Logged here are 8 crystals of space group Cmcm with their transverse speed of sound, bulk modulus and minimum optical phonon frequency, computed at the PET-OMat-S level using UPET 0.3.1.

```
crystal   transverse speed of sound (km/s)  bulk modulus (GPa)  min. optical phonon at Γ (cm⁻¹)
Fe3B                                  3.70                 167                            168.6
ScZnNi                                2.77                 104                            110.5
MgMn2Se3                              2.25                  44                             59.6
Si                                    4.62                  75                             57.7
LaSi6                                 3.23                  82                             38.2
K4As3                                 1.98                  16                             36.9
K4Sb3                                 1.72                  14                             32.4
K4Bi3                                 1.33                  13                             18.3
```

By and large, the transverse speed of sound rises with the bulk modulus. Crystals whose bulk modulus is higher tend to have a transverse speed of sound that is higher. ScZnNi goes against this: its bulk modulus is higher than that of Si (104 GPa against 75 GPa), yet its transverse speed of sound is lower (2.77 km/s against 4.62 km/s).